Here I collect 11 crystals of space group C2/c together with their band gap, density and mean nearest-neighbour distance. All values come from my own vdW-DF-cx calculations in SIESTA 5.4.2.

```
crystal   band gap (eV)  density (g/cm³)  mean nearest-neighbour distance (Å)
MnIrBr6             0.0            5.739                               2.4792
ZrMo2O8             2.8            4.769                               1.8420
TiIrBr6             0.0            5.682                               2.5068
NaSi                1.1            1.793                               2.6882
Mn2CrO4             0.3            5.048                               1.9440
CF4                10.7            2.301                               1.3521
HfTaMoC3            0.0           12.171                               2.2118
SnF4                2.1            5.603                               2.0584
Li2ZrO3             3.8            4.163                               2.1050
Li2TiO3             2.5            3.493                               1.9951
Ta2O5               3.1            8.826                               1.9013
```

Of the crystals in the table, NaSi has the largest mean nearest-neighbour distance (2.6882 Å) and CF4 the smallest (1.3521 Å). On the whole, crystals with a larger mean nearest-neighbour distance have a smaller band gap, though the rule is not strict. I would point to NaSi and HfTaMoC3 as a case that goes against this. Although NaSi has the larger mean nearest-neighbour distance (2.6882 Å, compared with 2.2118 Å), its band gap (1.1 eV) is larger than that of HfTaMoC3 (0.0 eV). Here is another case that does not fit. Compared with Mn2CrO4, Li2ZrO3 has the larger mean nearest-neighbour distance, 2.1050 Å against 1.9440 Å, and still its band gap is larger: 3.8 eV as opposed to 0.3 eV.